**Formation energy and density of states near the Fermi level of crystals that contain niobium: calculated values**

Using GPAW with PBEsol, I calculated the formation energy and density of states near the Fermi level of 13 crystals that contain niobium, and these are the values. Unlike the other columns, the mean atomic mass follows directly from the formula.

\begin{tabular}{lrrrr}
\hline
crystal & structure & formation energy (eV/atom) & mean atomic mass (u) & DOS within 0.2 eV of the Fermi level (states/eV per atom) \\
\hline
TiNb2MoC2 & Cm & -0.5245 & 58.9 & 0.5 \\
TiTaNbC3 & Imm2 & -0.7880 & 59.6 & 0.3 \\
ZrNb2RuSi4 & Pm & -0.6396 & 61.3 & 0.6 \\
NbP & Pnma & -0.9654 & 61.9 & 0.4 \\
BaZrNbPbO6 & F-43m & -2.7131 & 62.5 & 0.3 \\
ZrNb3C2 & Cm & -0.5656 & 65.7 & 0.7 \\
Li2TaNbSe6 & R-3 & -0.7556 & 76.2 & 0.1 \\
ScNb2 & P6\_3/mmc & 0.2826 & 76.9 & 1.2 \\
Nb3Al2Mo3 & Pmm2 & -0.2219 & 77.6 & 0.9 \\
TaNbWC3 & Imm2 & -0.3913 & 82.3 & 0.4 \\
Ta3Nb3Al2 & Pmm2 & -0.1483 & 109.4 & 1.4 \\
TaNb2Al2W3 & C2 & -0.1177 & 121.5 & 1.0 \\
NbW3 & P4/mmm & -0.0640 & 161.1 & 0.4 \\
\hline
\end{tabular}

The formation energy ranges from -2.7131 eV/atom for BaZrNbPbO6 to 0.2826 eV/atom for ScNb2. In general, where the mean atomic mass is higher, the formation energy tends to be higher too. Compared with TiNb2MoC2, BaZrNbPbO6 has a higher mean atomic mass (62.5 u against 58.9 u) and still a formation energy that is lower (-2.7131 eV/atom against -0.5245 eV/atom).